**Maximum atomic spin moment and density of states near the Fermi level for a set of films that contain rhodium**

This section reports maximum atomic spin moment and density of states near the Fermi level of 14 films that contain rhodium, computed with PBEsol in FLEUR. All calculations used geometries relaxed beforehand with PBE.

```
crystal         crystal structure                     film  max. spin moment of an atom (μB)  DOS within 0.2 eV of the Fermi level (states/eV per atom)
NiPtRh(0001)                    –  14 Å, Ni at the surface                               0.9                                                       2.01
Co2Rh(10-10)            CdI2 type                   11.3 Å                               2.0                                                       1.31
NiPdRh(0001)                    –  14 Å, Ni at the surface                               0.9                                                       2.04
CuRh(11-20)               WC type                    8.0 Å                               0.0                                                       1.35
Zr2Fe3Rh5(110)                  –  11 Å, Zr at the surface                               3.1                                                       1.03
In2Fe3Rh5(110)                  –  11 Å, In at the surface                               3.2                                                       0.69
NiRh2(001)                      –  12 Å, Ni at the surface                               0.7                                                       1.67
Mg2Fe3Rh5(110)                  –  11 Å, Mg at the surface                               3.2                                                       0.64
FeRh(110)                       –  11 Å, Fe at the surface                               3.2                                                       0.87
CoRh2(11-20)                    –   8 Å, Co at the surface                               2.1                                                       1.90
FeRh2(001)                      –  12 Å, Fe at the surface                               3.0                                                       1.55
PdPtRh(0001)                    –  14 Å, Pt at the surface                               0.0                                                       2.03
CoRh(11-20)               WC type                    9.3 Å                               2.1                                                       1.32
PtRh(111)                       –   9 Å, Rh at the surface                               0.6                                                       2.08
```

PtRh(111) has the highest density of states near the Fermi level in this set (2.08 states/eV per atom). The lowest value is that of Mg2Fe3Rh5(110) (0.64 states/eV per atom). In general, the maximum atomic spin moment is smaller where the density of states near the Fermi level is higher. The relation is a tendency, not a rule. A counterexample is NiPtRh(0001) against CuRh(11-20): its density of states near the Fermi level is higher (2.01 states/eV per atom against 1.35 states/eV per atom), but its maximum atomic spin moment of 0.9 μB is larger than the 0.0 μB of CuRh(11-20). Averaged over the 5 crystals that contain iron, the density of states near the Fermi level is 0.96 states/eV per atom, against 1.75 states/eV per atom for the remaining crystals.